Distance to the site's neighbours and change in volume per atom of point defects in crystals that contain germanium

The values of distance to the site's neighbours and change in volume per atom below were calculated, not measured. They cover 12 point defects in crystals that contain germanium and were obtained with GFN1-xTB in tblite.

```
crystal    crystal structure                                                             defect  mean distance to neighbours (Å)  change in volume (%)
Si6GeSn                P-42m                                          B-doped, cell of 32 atoms                             2.12                  -3.5
Si2Ge3Sn               I-4m2                                         Bi-doped, cell of 30 atoms                             2.68                   0.8
Si2GeSn                P-4m2  Sb-doped, +2% biaxial strain in the (001) plane, cell of 32 atoms                             2.62                  -0.3
Co8Si7Ge                  R3                                                           6.25% Ru                             2.65                   1.7
Ge2Sn                   P3m1                                         Si-doped, cell of 24 atoms                             2.60                  -0.2
Si3Ge6Sn                 R3m                                         Ga-doped, cell of 30 atoms                             2.56                   0.5
GeSn                    Imm2                                         As-doped, cell of 30 atoms                             2.61                   0.0
Ge7Sn3                    Cm                                                           11.1% Sb                             2.72                   0.1
Si3Ge3Sn4               Imm2                                                           12.5% Al                             2.51                  -4.8
Ge7Sn                   P3m1                                         As-doped, cell of 32 atoms                             2.54                  -0.9
Si4Ge7Sn                  Cm                                                            12.5% P                             2.50                  -0.5
SiGe2Sn                 P3m1                                         Al-doped, cell of 36 atoms                             2.55                   0.3
```

For the change in volume per atom, Si3Ge3Sn4 with 12.5% Al marks the low end of the table and Co8Si7Ge with 6.25% Ru the high end. As a tendency, a larger distance to the site's neighbours goes with a larger change in volume per atom. Sb-doped Si2GeSn and Al-doped SiGe2Sn go against the tendency. The distance to the site's neighbours is larger for Sb-doped Si2GeSn, at 2.62 Å against 2.55 Å. Its change in volume per atom is still smaller, at -0.3 % against 0.3 %. The distance to the site's neighbours hardly separates Si3Ge3Sn4 with 12.5% Al (2.51 Å) from Si4Ge7Sn with 12.5% P (2.50 Å). The change in volume per atom does, at -4.8 % and -0.5 %.